# The maximum lasting d-shell moment and maximum instantaneous d-shell moment of crystals of three elements from calculation

The calculations used PBEsol+DMFT as implemented in w2dynamics. They were carried out for 10 crystals of three elements. The table gives the resulting maximum lasting d-shell moment and maximum instantaneous d-shell moment. Before these calculations, all structures were relaxed with PBEsol. The calculations assume a paramagnet at 600 K. The mean atomic mass is not a result of the calculations. It follows from the formula.

| crystal | max. lasting moment of a d shell (μB) | max. instantaneous moment of a d shell (μB) | mean atomic mass (u) |
|---|---|---|---|
| Mn2PdPt (Pmmm) | 3.93 | 4.03 | 102.8 |
| Fe2RuSn3 (Imma) | 2.20 | 2.50 | 94.8 |
| V2SiGe (Pmc2_1) | 0.61 | 1.97 | 50.6 |
| ZrTaV4 (Pmma) | 0.30 | 1.91 | 79.3 |
| LaCo2Ge2 (I4/mmm) | 0.27 | 1.43 | 80.4 |
| CaTiN2 (I-42d) | 0.03 | 1.38 | 29.0 |
| LuGa5Co (P4/mmm) | 0.06 | 1.35 | 83.2 |
| CaCo2Si2 (I4/mmm) | 0.08 | 1.35 | 42.8 |
| PdCN2 (P6_3/mmc) | 0.17 | 1.06 | 36.6 |
| ZnCu3O4 (Pm-3m) | 0.92 | 0.96 | 40.0 |

Mn2PdPt has the largest maximum instantaneous d-shell moment of the table, 4.03 μB. ZnCu3O4 has the smallest, 0.96 μB. The table shows a tendency. A larger maximum instantaneous d-shell moment usually comes with a higher mean atomic mass. V2SiGe does not fit this pattern when set beside LuGa5Co. Its maximum instantaneous d-shell moment is larger, 1.97 μB against 1.35 μB. Its mean atomic mass is lower, 50.6 u against 83.2 u.